### Table of density of states near the Fermi level and volume per atom for crystals of space group Pmm2

This table holds density of states near the Fermi level and volume per atom for 10 crystals of space group Pmm2, each obtained from r2SCAN calculations run in the unnamed code.

\begin{tabular}{lrr}
\hline
crystal & DOS within 0.2 eV of the Fermi level (states/eV per atom) & volume per atom (Å³) \\
\hline
Ta2WMoN4 & 0.39 & 10.4 \\
TiTa2NbN4 & 0.45 & 10.5 \\
NbWCN & 0.10 & 10.7 \\
TiNbCN & 0.65 & 10.8 \\
Cu6GeSn & 0.24 & 13.2 \\
NbV2WSi4 & 0.52 & 14.2 \\
InCu6Sn & 0.33 & 14.9 \\
Ti2NbMoSi4 & 0.51 & 15.1 \\
Zn3Ag3Si2 & 0.29 & 15.8 \\
InAu3 & 0.26 & 18.7 \\
\hline
\end{tabular}

InAu3 has the largest volume per atom in the table, 18.7 Å³, and Ta2WMoN4 the smallest, 10.4 Å³. The volume per atom and the density of states near the Fermi level do not follow each other in any clear way here. Averaged over the 4 crystals that contain nitrogen, the volume per atom is 10.6 Å³. The remaining entries average 15.3 Å³. With volumes per atom of 10.5 Å³ and 10.7 Å³, TiTa2NbN4 and NbWCN are almost equal in volume per atom, while their densities of states near the Fermi level of 0.45 states/eV per atom and 0.10 states/eV per atom differ clearly.